### Calculated lattice parameter a and formation energy of crystals of space group P6_3/mmc that contain phosphorus

The table below lists the lattice parameter a and formation energy of 10 crystals of space group P6_3/mmc that contain phosphorus, as calculated with PBEsol in GPAW 26.7.0.

| crystal | a (Å) | formation energy (eV/atom) |
|---|---|---|
| HfP | 3.634 | −1.372 |
| ZrP | 3.659 | −1.497 |
| CaCuP | 3.994 | −0.897 |
| KZnP | 4.040 | −0.451 |
| BaCuP | 4.142 | −0.768 |
| Li3P | 4.230 | −0.697 |
| Li2AuP | 4.255 | −0.601 |
| Na3P | 4.926 | −0.338 |
| K5AuP2 | 5.597 | −0.379 |
| K3P | 5.614 | −0.231 |

Of the crystals listed, K3P has the highest formation energy, at −0.231 eV/atom, and ZrP the lowest formation energy, at −1.497 eV/atom. A higher formation energy is, for the most part, accompanied by a larger lattice parameter a. KZnP departs from this trend. Its formation energy is higher than that of Li3P (−0.451 eV/atom against −0.697 eV/atom), yet its lattice parameter a is smaller (4.040 Å against 4.230 Å). Of the crystals in the table, 3 contain potassium. Their mean formation energy is −0.354 eV/atom, while that of the remaining crystals is −0.881 eV/atom.